### Computed densities of states near the Fermi level for crystals that contain nickel

Calculations with PBEsol, run in FLEUR, supply the densities of states near the Fermi level of the 19 crystals that contain nickel in the table. A prior relaxation with PBE supplies the crystal structures for these calculations. The mean atomic mass does not come from the calculations but follows directly from the formula.

<table>
<tr><th>crystal</th><th>structure</th><th>DOS within 0.2 eV of the Fermi level (states/eV per atom)</th><th>mean atomic mass (u)</th></tr>
<tr><td>CoNiSi2</td><td>P2_1</td><td>0.42</td><td>43.4</td></tr>
<tr><td>NiSb2</td><td>Pnnm</td><td>0.43</td><td>100.7</td></tr>
<tr><td>NiAgSb2</td><td>P-3m1</td><td>0.38</td><td>102.5</td></tr>
<tr><td>V2NiS4</td><td>C2/m</td><td>0.78</td><td>41.3</td></tr>
<tr><td>Al4Ni</td><td>R-3m</td><td>0.39</td><td>33.3</td></tr>
<tr><td>Ni2Pt2Si3Ge</td><td>Pm</td><td>0.26</td><td>83.1</td></tr>
<tr><td>HfNi2</td><td>cubic Laves</td><td>0.63</td><td>98.6</td></tr>
<tr><td>Ni2Bi3</td><td>P-3m1</td><td>0.65</td><td>148.9</td></tr>
<tr><td>NiPtSiGe</td><td>P2_1/m</td><td>0.37</td><td>88.6</td></tr>
<tr><td>CoNiSi4</td><td>P4/mmm</td><td>0.20</td><td>38.3</td></tr>
<tr><td>InNiCuSn</td><td>Pmn2_1</td><td>0.39</td><td>88.9</td></tr>
<tr><td>ZrNiSi2</td><td>Pmn2_1</td><td>0.29</td><td>51.5</td></tr>
<tr><td>Ga3Ni2</td><td>P-3m1</td><td>0.29</td><td>65.3</td></tr>
<tr><td>TiNbAl2Ni4</td><td>R-3m</td><td>0.84</td><td>53.7</td></tr>
<tr><td>NiCuAgSn</td><td>F-43m</td><td>0.42</td><td>87.2</td></tr>
<tr><td>NiPtSiGe</td><td>Pm</td><td>0.36</td><td>88.6</td></tr>
<tr><td>Zn4GaNi5</td><td>P4/m</td><td>0.54</td><td>62.5</td></tr>
<tr><td>CoNi3Si4</td><td>Pm</td><td>0.28</td><td>43.4</td></tr>
<tr><td>Al3NiCuRu3</td><td>Amm2</td><td>0.94</td><td>63.3</td></tr>
</table>

CoNiSi4 has the lowest density of states near the Fermi level of the set and Al3NiCuRu3 the highest, with 0.20 states/eV per atom and 0.94 states/eV per atom. Across the table, the mean atomic mass and the density of states near the Fermi level appear unrelated.

A mean density of states near the Fermi level of 0.72 states/eV per atom characterizes the 3 crystals that contain aluminium, while the remaining crystals average 0.42 states/eV per atom. Zn4GaNi5 and Al3NiCuRu3 have nearly the same mean atomic mass, 62.5 u and 63.3 u, but their density of states near the Fermi level differs clearly: 0.54 states/eV per atom against 0.94 states/eV per atom.